Work function and surface energy across films with (10-11) faces, calculated values

Below are the work function and surface energy for 12 films with (10-11) faces. All values come from PBEsol calculations that I ran in VASP.

| crystal | crystal structure | film | work function (eV) | surface energy (J/m²) |
|---|---|---|---|---|
| Co2Ni2Cu(10-11) | R-3m | 6.4 Å | 4.7 | 2.65 |
| Cu4Pt(10-11) | R-3m | 6.8 Å | 4.8 | 1.89 |
| Ti3O2(10-11) | R-3c | 4.2 Å | 3.0 | 1.89 |
| HfCu2P2(10-11) | P-3m1 | 8.6 Å | 5.3 | 1.83 |
| SiC4(10-11) | R-3m | 4.8 Å | 4.9 | 1.73 |
| Y(10-11) | hcp | 13.6 Å | 3.2 | 1.08 |
| LaAu2(10-11) | P6/mmm | 13.5 Å | 3.3 | 0.84 |
| Mg3Cd(10-11) | P6_3/mmc | 7.4 Å | 3.8 | 0.83 |
| In3Au2Sn(10-11) | R-3m | 8.0 Å | 4.2 | 0.71 |
| GeP3(10-11) | R-3m | 15.4 Å | 4.5 | 0.56 |
| In4Te3(10-11) | R-3m | 7.4 Å | 4.2 | 0.38 |
| Te(10-11) | P3_221 | 5.3 Å | 4.6 | 0.37 |

The work function ranges from 3.0 eV for Ti3O2(10-11) to 5.3 eV for HfCu2P2(10-11). Within this table, the surface energy does not follow the work function in either direction. Mean work function: 4.9 eV for the 3 crystals that contain copper, 4.0 eV for the others.